Calculated band gap and lattice parameter a for crystals of space group R3 that contain oxygen

Using the unnamed code and the PBEsol method, we computed the band gap and lattice parameter a for 10 crystals of space group R3 that contain oxygen, and the table gathers them in one place.

```json
[
  {"crystal": "Li7BiO6", "band gap (eV)": 2.19, "a (Å)": 5.62},
  {"crystal": "ScAl2BiO6", "band gap (eV)": 2.93, "a (Å)": 5.22},
  {"crystal": "NaZr2BiO6", "band gap (eV)": 3.20, "a (Å)": 5.71},
  {"crystal": "TiV3O6", "band gap (eV)": 0.00, "a (Å)": 4.89},
  {"crystal": "InNi2BiO6", "band gap (eV)": 0.00, "a (Å)": 5.31},
  {"crystal": "TiCr3O6", "band gap (eV)": 0.00, "a (Å)": 4.88},
  {"crystal": "Ti2AlGaO6", "band gap (eV)": 0.00, "a (Å)": 5.02},
  {"crystal": "NaHf2BiO6", "band gap (eV)": 3.19, "a (Å)": 5.68},
  {"crystal": "AlFe2BiO6", "band gap (eV)": 0.00, "a (Å)": 5.10},
  {"crystal": "NaTi2BiO6", "band gap (eV)": 2.71, "a (Å)": 5.45}
]
```

- As a rule of thumb, the lattice parameter a follows the band gap here. A crystal whose band gap is larger mostly has a lattice parameter a that is larger.
- Compare ScAl2BiO6 and Li7BiO6: the band gap is larger for ScAl2BiO6 (2.93 eV, against 2.19 eV), while the lattice parameter a is smaller (5.22 Å, against 5.62 Å).
- If we separate the 3 crystals that contain sodium from the rest, the mean band gap comes to 3.03 eV for that group and 0.73 eV for the others.